Using PET-OMat-S in UPET 0.3.1, I worked out the shear modulus and Debye temperature for 9 crystals that contain tungsten, and these calculated values make up the table below.

```
crystal	structure	shear modulus (GPa)	elastic Debye temperature (K)
W2MoSi6	I4/mmm	161	597.1
PdWS4	Imma	16	203.2
NbWSi2Ge2	Cmmm	125	503.1
MgMnW2O8	P2	63	445.4
WSi3O8	C2/m	156	805.1
W5Mo2N7	P-6m2	133	475.1
WPN	P3m1	136	522.4
TiIr2WO8	Cmm2	97	485.4
AlCuW2O8	C2/c	75	476.1
```

Broadly speaking, the Debye temperature and the shear modulus rise together, though there are some exceptions. TiIr2WO8 goes against this. Its Debye temperature is higher than that of W5Mo2N7 (485.4 K against 475.1 K), yet its shear modulus is lower (97 GPa against 133 GPa). The shear modulus is highest for W2MoSi6, at 161 GPa, and lowest for PdWS4, at 16 GPa. Taking the 3 crystals that contain silicon on their own gives a mean shear modulus of 147 GPa, while the rest of the table averages 87 GPa.